The table below lists the ionisation energy and minimum direct gap of 9 films with (110) faces, calculated with PBE+D3(BJ) in GPAW 26.7.0. The calculations start from structures previously relaxed with PBE.

```
crystal,crystal structure,film,ionisation energy (eV),minimum direct gap (eV)
BaS(110),rock salt,6.8 Å,3.446,1.10
BAs(110),zinc blende,15.3 Å,4.948,1.45
ZnTe(110),zinc blende,4.4 Å,5.415,2.35
AlSb(110),zinc blende,13.2 Å,4.839,1.29
SiC(110),zinc blende,"10.8 Å, H-capped",5.077,1.90
LiCuH2(110),I-42d,4.5 Å,4.198,2.21
SiS2(110),I-42d,10.0 Å,6.753,2.49
HgSe(110),zinc blende,6.6 Å,5.359,0.71
SiGeO4(110),C222_1,15.2 Å,8.217,4.14
```

As a rule, though with some exceptions, the ionisation energy is higher for crystals whose minimum direct gap is larger. Compared with HgSe(110), LiCuH2(110) has a larger minimum direct gap (2.21 eV versus 0.71 eV) but a lower ionisation energy (4.198 eV versus 5.359 eV), contrary to the general pattern. At 4.14 eV, SiGeO4(110) has the largest minimum direct gap in the table, and HgSe(110), at 0.71 eV, has the smallest.